# Crystals of space group I4/mmm and their mean nearest-neighbour distance and density

Listed here are 16 crystals of space group I4/mmm with their mean nearest-neighbour distance and density. The values come from calculations with SCAN, run in VASP 6.6.1. The column of mean atomic masses is taken from the formulas and not from the calculations.

| crystal | mean atomic mass (u) | mean nearest-neighbour distance (Å) | density (g/cm³) |
|---|---|---|---|
| Pt2Mo | 162.04 | 2.715 | 17.86 |
| LuIr2Si2 | 123.12 | 2.491 | 13.14 |
| LaIr2Si2 | 115.90 | 2.553 | 11.18 |
| Nb4N3 | 59.09 | 2.168 | 8.31 |
| TlCu2Te2 | 117.33 | 2.786 | 8.00 |
| YCo2Ge2 | 70.41 | 2.448 | 7.65 |
| BaFe2As2 | 79.77 | 2.503 | 6.90 |
| CeCu2Si2 | 64.68 | 2.509 | 6.80 |
| Ba2SnO4 | 65.34 | 2.232 | 6.62 |
| Sn4PbSe5 | 107.69 | 2.973 | 6.51 |
| Ba3In2O6 | 67.06 | 2.251 | 6.43 |
| Ba2TiO4 | 55.22 | 2.212 | 5.96 |
| Ta2O5 | 63.13 | 1.902 | 5.61 |
| RbNi2As2 | 70.54 | 2.550 | 5.53 |
| Ba4Sb2O | 115.55 | 3.027 | 5.28 |
| Sr4Sb2O | 87.14 | 2.855 | 4.72 |

Ba4Sb2O shows the largest mean nearest-neighbour distance in the table (3.027 Å), while Ta2O5 shows the smallest (1.902 Å). A larger mean nearest-neighbour distance goes, on the whole, with a higher mean atomic mass. Sr4Sb2O runs against this tendency: its mean nearest-neighbour distance of 2.855 Å is larger than that of LuIr2Si2 (2.491 Å), yet its mean atomic mass, 87.14 u, is lower than the 123.12 u of LuIr2Si2. Close in mean nearest-neighbour distance at 2.553 Å and 2.509 Å, LaIr2Si2 and CeCu2Si2 stand well apart in mean atomic mass, at 115.90 u and 64.68 u.